Results for crystals of space group Pmm2: densities of states near the Fermi level

Using PBE in ABINIT 10.8.3, we computed the densities of states near the Fermi level of 10 crystals of space group Pmm2. The table summarizes these results. The geometries come from an earlier relaxation with PBEsol. The mean atomic mass is not a computed result. It follows directly from the chemical formula.

```
crystal   DOS within 0.2 eV of the Fermi level (states/eV per atom)  mean atomic mass (u)
PtRu3                                                          1.07                124.57
TiTaSiGe                                                       0.56                 82.38
TaNbN2                                                         0.06                 75.47
TaNbC2                                                         0.81                 74.47
TiTaSi2                                                        0.55                 71.25
TiNb                                                           1.37                 70.39
Al3Ir                                                          0.24                 68.29
ZrTiSiGe                                                       0.52                 59.95
Ti5Nb                                                          1.19                 55.37
AlBSbN                                                         0.27                 43.39
```

The mean atomic mass and the density of states near the Fermi level show no clear relation in this table. The density of states near the Fermi level reaches its maximum of 1.37 states/eV per atom for TiNb. Its minimum, 0.06 states/eV per atom, belongs to TaNbN2. A similar mean atomic mass does not imply a similar density of states near the Fermi level here. TaNbN2 and TaNbC2 have mean atomic masses of 75.47 u and 74.47 u but densities of states near the Fermi level of 0.06 states/eV per atom and 0.81 states/eV per atom.